Listed below are 10 point defects in crystals that contain nitrogen, each with its density of states near the Fermi level and change in volume per atom, all calculated with r2SCAN as implemented in VASP.

```
crystal     crystal structure                      defect  DOS within 0.4 eV of the Fermi level (states/eV per atom)  change in volume (%)
Hf3TaNb2N6               P3m1                     16.7% S                                                       0.31                   7.6
Ti2AlN               P6_3/mmc  Se-doped, cell of 32 atoms                                                       0.45                   4.5
ZrHfN2                  P-3m1  Bi-doped, cell of 32 atoms                                                       0.25                   2.6
In6PN5                   P3m1                    16.7% Sn                                                       0.14                   1.4
TaWN2                   P-6m2                     12.5% O                                                       0.36                   1.4
VN                  NiAs type                       25% O                                                       0.48                   1.3
TaNb2N3                  Cmcm   C-doped, cell of 24 atoms                                                       0.24                   0.3
ZrTiN2                   R-3m   W-doped, cell of 28 atoms                                                       0.40                   0.2
TiMo3C2N2               P-3m1                       25% O                                                       0.40                   0.1
Zr2TiN3                  P2/m                    12.5% Nb                                                       0.39                  −1.1
```

The table offers no clear connection between the density of states near the Fermi level of a crystal and its change in volume per atom. Of the crystals listed, Hf3TaNb2N6 with 16.7% S has the largest change in volume per atom, at 7.6 %, and Zr2TiN3 with 12.5% Nb the smallest change in volume per atom, at −1.1 %.